This section turns to 10 crystals of four elements, whose density and maximum zone-centre phonon frequency without LO shift were computed with PET-OMAD-S as implemented in UPET and are listed in the table that follows. The calculations do not indicate whether every crystal listed here can be made, and some of them are so far known only on paper.

```
crystal      structure  density (g/cm³)  max. phonon at Γ, no LO shift (cm⁻¹)
SrTe2C2N2         C2/c              4.1                                  2056
ZrWH2O6            R-3              6.8                                  1290
Zn3In2Si3N8         Pm              5.6                                   902
HfTiW2O8          Cmm2              8.8                                   756
Si3Ge2SnC2        Amm2              4.7                                   721
Sc2In2BN5          R3m              6.3                                   676
Na3As2PI2         Fmm2              3.3                                   627
Al2Ga3Sb3P2        R3m              4.6                                   413
CaZrSi2Ge2        Imm2              4.7                                   405
MgScTaAs          Pmmn              6.6                                   286
```

Within this set, SrTe2C2N2 has the highest maximum zone-centre phonon frequency without LO shift, at 2056 cm⁻¹, whereas MgScTaAs has the lowest maximum zone-centre phonon frequency without LO shift, at 286 cm⁻¹. The density offers little guidance as to the maximum zone-centre phonon frequency without LO shift here, since the two show no clear connection across the table. The mean maximum zone-centre phonon frequency without LO shift is 1211 cm⁻¹ among the 3 crystals that contain nitrogen and 643 cm⁻¹ among those that do not.